## Exercise: comparing mean nearest-neighbour distances across crystals of three elements

For this exercise, 13 crystals of three elements were calculated with PBE in GPAW, and the table gives their mean nearest-neighbour distances. The mean atomic mass is not a result of the calculations. It follows directly from the chemical formula.

<table>
<tr><th>crystal</th><th>mean nearest-neighbour distance (Å)</th><th>mean atomic mass (u)</th></tr>
<tr><td>CuAg2Sn (Pm)</td><td>2.8184</td><td>99</td></tr>
<tr><td>CsLuS2 (R-3m)</td><td>2.9200</td><td>93</td></tr>
<tr><td>GeSiC2 (P-4m2)</td><td>1.9300</td><td>31</td></tr>
<tr><td>MgZn3O4 (Pmm2)</td><td>1.9931</td><td>36</td></tr>
<tr><td>Pt3Sb2Se2 (I2_13)</td><td>2.5483</td><td>141</td></tr>
<tr><td>MgSc2Se4 (spinel)</td><td>2.6224</td><td>61</td></tr>
<tr><td>ZrMo2N3 (P-3m1)</td><td>2.1726</td><td>54</td></tr>
<tr><td>TiSi4C5 (Imm2)</td><td>1.9104</td><td>22</td></tr>
<tr><td>HfNbSi4 (Amm2)</td><td>2.5539</td><td>64</td></tr>
<tr><td>Mn4CoP (P4/mcc)</td><td>2.2220</td><td>52</td></tr>
<tr><td>Ge2SnTe3 (P-3m1)</td><td>3.0396</td><td>108</td></tr>
<tr><td>Ni3PtSi4 (P4mm)</td><td>2.3370</td><td>60</td></tr>
<tr><td>Zr2NbN3 (P-6m2)</td><td>2.2673</td><td>53</td></tr>
</table>

Of the crystals in the table, Ge2SnTe3 has the largest mean nearest-neighbour distance, 3.0396 Å, and TiSi4C5 the smallest, 1.9104 Å. As a rule, the mean atomic mass and the mean nearest-neighbour distance rise together here, although the rule need not hold for every pair. Not every pair follows this. Although Pt3Sb2Se2 has a higher mean atomic mass than CsLuS2 (141 u against 93 u), its mean nearest-neighbour distance is smaller (2.5483 Å against 2.9200 Å).